### A comparison of defect formation energy, outward shift of the neighbours and maximum shift of a host atom among point defects in crystals that contain gallium

The following table summarises calculated defect formation energy, outward shift of the neighbours and maximum shift of a host atom for 11 point defects in crystals that contain gallium, obtained with MACE-MPA-0 in MACE.

```
crystal    crystal structure                                                                       defect  defect formation energy (eV)  mean outward shift of neighbours (Å)  max. shift of a host atom (Å)
LiGaSe2                  R3m                         Se vacancy (next to 3 Ga and 1 Li), cell of 27 atoms                          2.65                                −0.068                          2.445
GaIn2P3                 P3m1                                    P vacancy (site 6 of 6), cell of 35 atoms                          2.64                                −0.133                          0.603
Ti2Ga               P6_3/mmc                                  Ti vacancy (14-fold site), cell of 35 atoms                          1.77                                −0.025                          0.303
AlGaIn2O6                 Cm                          O vacancy (next to 1 Al and 2 Ga), cell of 29 atoms                          4.57                                −0.049                          0.281
Al6GaBP8               F-43m                             Al-on-P antisite (next to 1 B), cell of 32 atoms                          1.98                                 0.246                          0.248
GaInN2                  P3m1                          N vacancy (next to 1 Ga and 3 In), cell of 35 atoms                          1.08                                −0.129                          0.217
Ga4SbAsP2                I-4                             Sb-on-P antisite (site 2 of 2), cell of 32 atoms                          0.87                                 0.198                          0.201
Ga4InN5                  R3m                            In-on-Ga antisite (site 3 of 4), cell of 30 atoms                          1.27                                 0.160                          0.192
AlGaSbAs                P3m1  As-on-Sb antisite, −2% biaxial strain in the (0001) plane, cell of 36 atoms                         −0.73                                −0.150                          0.156
GaInAs2                 P3m1                                          Ga-on-In antisite, cell of 36 atoms                         −0.23                                −0.129                          0.129
AlGa2As2P              I-4m2                                          As-on-Al antisite, cell of 30 atoms                          1.86                                 0.057                          0.057
```

No clear relation between the defect formation energy and the outward shift of the neighbours is apparent in this table. Averaged over the 4 crystals that contain phosphorus, the outward shift of the neighbours is 0.092 Å, compared with −0.056 Å for the others. The two ends of the range in outward shift of the neighbours are marked by the Al-on-P antisite in Al6GaBP8, with 0.246 Å, and by the As-on-Sb antisite in AlGaSbAs, with −0.150 Å.

All defects considered here are neutral. Their energies are given for atoms exchanged with the pure elements.